Densities of crystals of space group Im-3m

I calculated the densities of 9 crystals of space group Im-3m with PBE, using VASP 6.6.1, and the values are collected in the table below. The mean atomic mass is not something I calculated. It follows directly from the formula.

| crystal | mean atomic mass (u) | density (g/cm³) |
|---|---|---|
| La3Ir5 | 172 | 13.90 |
| AgRh4 | 104 | 9.15 |
| HfTe4 | 138 | 7.08 |
| AgSi3 | 48 | 4.68 |
| CdS4 | 48 | 3.57 |
| GaH6 | 11 | 3.30 |
| TiH3 | 13 | 3.28 |
| Al6Ir | 51 | 3.26 |
| Si3F | 26 | 2.86 |

I see a general trend: a higher mean atomic mass usually comes with a higher density. Compare Al6Ir with GaH6. The mean atomic mass of Al6Ir is 51 u, that of GaH6 11 u, but the density of Al6Ir, 3.26 g/cm³, is lower than that of GaH6, 3.30 g/cm³. For reference, density equals the mean atomic mass (in u) divided by the volume per atom (in Å³), multiplied by 1.6605 for g/cm³. I get the highest density for La3Ir5 (13.90 g/cm³) and the lowest density for Si3F (2.86 g/cm³).